Listed are 9 crystals that contain phosphorus with their volume per atom and formation energy, as calculated with WC in Quantum ESPRESSO.

| crystal | volume per atom (Å³) | formation energy (eV/atom) |
|---|---|---|
| Ba6AsPN2 (Fm-3m) | 30.6 | −0.74 |
| AlInAsP (P3m1) | 24.1 | −0.34 |
| WP (wurtzite) | 16.0 | 0.07 |
| GaBP2 (P3m1) | 15.7 | −0.15 |
| LaAlP2 (P3m1) | 27.1 | −0.61 |
| ScAlP2 (P3m1) | 23.0 | −0.71 |
| GaInAsP (Pmm2) | 24.0 | −0.25 |
| Ga3InP4 (P-43m) | 21.5 | −0.33 |
| LaP (rock salt) | 26.8 | −1.57 |

Of the crystals listed, WP has the highest formation energy (0.07 eV/atom) and LaP the lowest formation energy (−1.57 eV/atom). In most cases the volume per atom is smaller where the formation energy is higher. AlInAsP departs from this: its formation energy is higher than that of ScAlP2 (−0.34 eV/atom against −0.71 eV/atom), yet its volume per atom is larger (24.1 Å³ against 23.0 Å³). The 3 crystals that contain gallium have a mean formation energy of −0.24 eV/atom, the others one of −0.65 eV/atom.